### Crystals that contain tin: volume per atom, formation energy and bulk modulus

Listed are 7 crystals that contain tin and their volume per atom, formation energy and bulk modulus. The calculations used PBEsol and were carried out in GPAW. The mean atomic mass is taken from the formula of each crystal. It is not a result of the calculations.

| crystal | volume per atom (Å³) | mean atomic mass (u) | formation energy (eV/atom) | bulk modulus (GPa) |
|---|---|---|---|---|
| K2Sn2TeC (P3m1) | 27.4 | 75.87 | 0.248 | 31.84 |
| SiSn (Pmma) | 26.6 | 73.40 | 0.142 | 61.00 |
| GeSnS2 (P4/mmm) | 21.4 | 63.86 | -0.340 | 65.05 |
| Li2AuSn (F-43m) | 16.8 | 82.39 | -0.565 | 65.99 |
| Si6SnPb (R3m) | 23.6 | 61.80 | 0.205 | 71.46 |
| Si5Sn (P2_1/m) | 22.1 | 43.19 | 0.072 | 81.64 |
| Hf2GeSnO8 (P2/m) | 11.7 | 56.36 | -2.590 | 218.74 |

The formation energy is highest for K2Sn2TeC, at 0.248 eV/atom, and lowest for Hf2GeSnO8, at -2.590 eV/atom. Crystals with a higher formation energy tend to have a larger volume per atom as well. Compare Si6SnPb with SiSn. With 0.205 eV/atom against 0.142 eV/atom, Si6SnPb has the higher formation energy. Its volume per atom, however, is smaller, at 23.6 Å³ against 26.6 Å³. Taken as a group, the 3 crystals that contain silicon have a mean formation energy of 0.140 eV/atom. The remaining crystals have a mean of -0.812 eV/atom.